The following 12 crystals with the fcc structure were calculated with WC in FLEUR, and the table reports their Fermi velocity and density of states near the Fermi level. All calculations start from structures relaxed with r2SCAN.

```
crystal  mean Fermi velocity (×10⁵ m/s)  DOS within 0.2 eV of the Fermi level (states/eV per atom)
La                                3.947                                                        1.9
Th                                6.072                                                        1.4
Mo                                5.402                                                        1.3
In                               14.717                                                        0.4
Ba                                2.343                                                        1.7
Ti                                3.364                                                        1.7
Zr                                4.765                                                        1.5
Sn                               14.477                                                        0.5
Rh                                6.066                                                        1.3
Al                               14.723                                                        0.4
Ir                                7.886                                                        0.9
Cu                               10.847                                                        0.3
```

Of all entries, La shows the highest density of states near the Fermi level (1.9 states/eV per atom). At the other end stands Cu, with 0.3 states/eV per atom. In general, the Fermi velocity falls as the density of states near the Fermi level rises, though not in every case. One departure concerns La and Ba. The density of states near the Fermi level is 1.9 states/eV per atom for La and 1.7 states/eV per atom for Ba, while the Fermi velocity is 3.947 ×10⁵ m/s and 2.343 ×10⁵ m/s respectively, so the Fermi velocity of La is higher despite the higher density of states near the Fermi level.